**The volume per atom and density of crystals that contain tin**

For this report I calculated the volume per atom and density of 8 crystals that contain tin with PBE+rVV10L, using VASP, and the results are collected in the table. The mean atomic mass follows from the formula of each crystal and was not obtained from the calculations.

```
crystal,structure,mean atomic mass (u),volume per atom (Å³),density (g/cm³)
SnPb4SeS4,R3m,115,26.572,7.216
Sn4As,I4/mmm,110,25.461,7.171
HfSnSe4,P4/mmm,102,24.768,6.851
SnBiSbTe4,R3m,137,33.341,6.829
SnC,wurtzite,65,16.377,6.627
Si2GeSnO8,Cmm2,31,9.444,5.502
Zr3Ge4Sn,P-43m,85,29.424,4.817
Ge4SnSeS4,R3m,62,21.558,4.748
```

The volume per atom ranges from 9.444 Å³ for Si2GeSnO8 to 33.341 Å³ for SnBiSbTe4. Crystals with a higher mean atomic mass mostly have a larger volume per atom as well, though this is a tendency and not a strict rule. An example that breaks the pattern is Sn4As compared with Zr3Ge4Sn. Its mean atomic mass (110 u) is higher than that of Zr3Ge4Sn (85 u), and still its volume per atom (25.461 Å³) is smaller than the 29.424 Å³ of Zr3Ge4Sn.